## Films with (111) faces that contain iron, mean nearest-neighbour distance and surface energy

Calculated with MACE-MPA-0 in MACE, the mean nearest-neighbour distance and surface energy of 10 films with (111) faces that contain iron are listed here.

| crystal | crystal structure | film | mean nearest-neighbour distance (Å) | surface energy (J/m²) |
|---|---|---|---|---|
| Fe3W(111) | Cu3Au type | 6.2 Å | 2.5086 | 2.64 |
| Fe(111) | fcc | 17.7 Å | 2.4418 | 2.41 |
| AlFe3(111) | Cu3Au type | 6.2 Å | 2.5201 | 1.95 |
| FeNi3(111) | Cu3Au type | 4.1 Å | 2.4405 | 1.85 |
| Fe3Pt(111) | Cu3Au type | 4.3 Å | 2.5433 | 1.79 |
| Fe3Pd(111) | Cu3Au type | 8.6 Å | 2.5637 | 1.72 |
| GaFe3(111) | Cu3Au type | 4.2 Å | 2.4741 | 1.59 |
| Fe3Ge(111) | Cu3Au type | 4.2 Å | 2.4870 | 1.51 |
| FePd3(111) | Cu3Au type | 6.7 Å | 2.7116 | 1.40 |
| FeSi2(111) | fluorite | 15.6 Å | 2.3003 | 1.17 |

Across these crystals, surface energy and mean nearest-neighbour distance appear unrelated.